The table below lists the maximum zone-centre phonon frequency without LO shift, bulk modulus and shear modulus of 16 crystals of three elements, which we calculate with RPBE in SIESTA 5.4.2.

| crystal | structure | max. phonon at Γ, no LO shift (cm⁻¹) | bulk modulus (GPa) | shear modulus (GPa) |
|---|---|---|---|---|
| PdPtBr8 | Imm2 | 220.98 | 15 | 5.5 |
| NbGe2Sn | P-4m2 | 251.35 | 51 | 6.2 |
| CaPdBr6 | R-3 | 210.08 | 21 | 8.0 |
| NaLiHg | P-6m2 | 281.62 | 18 | 8.4 |
| NaAuHg | P-6m2 | 166.04 | 36 | 13.2 |
| LiLa2Rh2 | P4/mbm | 301.75 | 61 | 15.7 |
| Li3GaIn | R3m | 359.87 | 31 | 24.9 |
| TiNbCl6 | Fm-3m | 353.78 | 49 | 25.7 |
| Al3SbAs2 | P3m1 | 354.36 | 56 | 35.7 |
| CdGeN2 | P3m1 | 740.32 | 97 | 37.0 |
| Ti2SiGe | C2/m | 360.23 | 114 | 49.5 |
| ZrW2Mo | P2/m | 253.19 | 215 | 75.9 |
| ScAlO3 | R3c | 672.93 | 169 | 98.3 |
| NiPtRu2 | P4/mmm | 207.65 | 255 | 121.0 |
| HfNbC2 | P4/mmm | 602.51 | 262 | 191.8 |
| TiMoN2 | P-3m1 | 575.16 | 293 | 203.3 |

The bulk modulus is highest for TiMoN2, at 293 GPa, and lowest for PdPtBr8, at 15 GPa. In most cases, a crystal with a higher shear modulus also has a higher bulk modulus.

Compared with NbGe2Sn, Li3GaIn has a higher shear modulus, 24.9 GPa against 6.2 GPa, but a bulk modulus that is lower, 31 GPa against 51 GPa. TiNbCl6 and LiLa2Rh2 form a further exception: TiNbCl6 has the higher shear modulus (25.7 GPa against 15.7 GPa), yet its bulk modulus of 49 GPa is lower than the 61 GPa of LiLa2Rh2. For the crystals that contain lithium, 3 in number, the mean bulk modulus is 37 GPa, while the remaining crystals average 126 GPa.